Table of calculated band gap, formation energy and lattice parameter a for crystals of space group P3m1 that contain arsenic

For 12 crystals of space group P3m1 that contain arsenic, the band gap, formation energy and lattice parameter a given in the table were obtained from PBEsol calculations performed with CP2K. The column of mean atomic masses is derived from the formulas and is not a result of the calculations.

| crystal | band gap (eV) | mean atomic mass (u) | formation energy (eV/atom) | a (Å) |
|---|---|---|---|---|
| Al6SbAs3P2 | 0.309 | 47.53 | -0.38 | 4.041 |
| Al2GaAs2P | 1.167 | 50.75 | -0.43 | 3.990 |
| Al5GaAs6 | 1.107 | 54.51 | -0.40 | 4.047 |
| Ga6SbAs3P2 | 0.000 | 68.90 | -0.26 | 4.016 |
| BaZn2AsP | 0.224 | 74.80 | -0.62 | 4.190 |
| In3AsPN | 0.000 | 77.39 | 0.06 | 4.001 |
| AlGaIn2As4 | 0.000 | 78.25 | -0.24 | 4.180 |
| In6SbAsP2N2 | 0.000 | 81.30 | 0.11 | 4.031 |
| GaIn2As3 | 0.000 | 87.35 | -0.19 | 4.238 |
| In6SbAs3P2 | 0.000 | 91.45 | -0.14 | 4.324 |
| AlIn5Sb3As3 | 0.000 | 99.26 | -0.12 | 4.451 |
| In3SbAs2 | 0.000 | 102.68 | -0.13 | 4.445 |

- The lattice parameter a ranges from 3.990 Å for Al2GaAs2P to 4.451 Å for AlIn5Sb3As3.
- The mean atomic mass and the lattice parameter a tend to increase together, so that crystals whose mean atomic mass is higher mostly show a larger lattice parameter a.
- This trend does not hold for every pair, however. Of In3AsPN and Al6SbAs3P2, In3AsPN has the higher mean atomic mass (77.39 u against 47.53 u), yet its lattice parameter a (4.001 Å) is smaller than that of Al6SbAs3P2 (4.041 Å).
- The lattice parameter a shows no monotonic trend along the series Al6SbAs3P2 4.041 Å, Ga6SbAs3P2 4.016 Å, In6SbAs3P2 4.324 Å, where only one element changes, moving down its group.